The table lists the elastic constant C13, bulk modulus and Debye temperature of 8 crystals of space group P-6m2. The values were calculated with PBEsol in Quantum ESPRESSO.

\begin{tabular}{lrrr}
\hline
crystal & C13 (GPa) & bulk modulus (GPa) & elastic Debye temperature (K) \\
\hline
CsSr2AsI2 & 12 & 23 & 164.8 \\
Sr3Te2Se & 22 & 38 & 214.8 \\
Y4AsPS3 & 34 & 71 & 318.9 \\
Al3Rh & 68 & 111 & 346.1 \\
Ga2InCuO4 & 73 & 149 & 455.9 \\
ZrHfN2 & 137 & 275 & 575.2 \\
NiRh3 & 190 & 276 & 425.7 \\
VW3N4 & 241 & 394 & 602.5 \\
\hline
\end{tabular}

Crystals with a higher bulk modulus mostly have a higher Debye temperature as well. The tendency does not hold for NiRh3 and Ga2InCuO4. The bulk modulus of NiRh3 is higher: 276 GPa against 149 GPa. But its Debye temperature is lower: 425.7 K against 455.9 K. The Debye temperature of VW3N4 is 602.5 K. This is the highest value in the table. The Debye temperature of CsSr2AsI2 is the lowest, at 164.8 K.